In this example, the unnamed code and r2SCAN were used to calculate the band gap, volume per atom and density for 12 crystals that contain cadmium, and the results are collected in the table below. The column with the mean atomic mass is worked out from the formula and is not an output of the calculations.

```
crystal                mean atomic mass (u)  band gap (eV)  volume per atom (Å³)  density (g/cm³)
Cd2TeSe (P-4m2)                         108           0.92                 32.02              5.6
EuCd2Sb2 (P-3m1)                        124           0.00                 30.03              6.9
CdHgS2 (P-4m2)                           94           0.62                 25.71              6.1
ZnCdSe2 (P-4m2)                          84           1.31                 25.68              5.4
Sr2CdPt2 (Immm)                         136           0.00                 24.89              9.0
Cd2P3 (P-3m1)                            64           0.00                 22.70              4.6
Al2CdAu4 (I-4)                          136           0.00                 21.70             10.4
CdSiP2 (chalcopyrite)                    51           1.60                 21.24              4.0
CdRu2 (cubic Laves)                     105           0.00                 16.09             10.8
In2CdO4 (spinel)                         58           1.57                 13.91              6.9
CaCdF4 (R-3m)                            38           5.17                 13.23              4.8
CdF2 (fluorite)                          50           3.79                 13.04              6.4
```

One trend stands out: when the band gap is larger, the mean atomic mass is in most cases lower. Exceptions do occur, such as Cd2TeSe compared with Cd2P3. With 0.92 eV against 0.00 eV, Cd2TeSe has the larger band gap, but its mean atomic mass (108 u) is higher than that of Cd2P3 (64 u).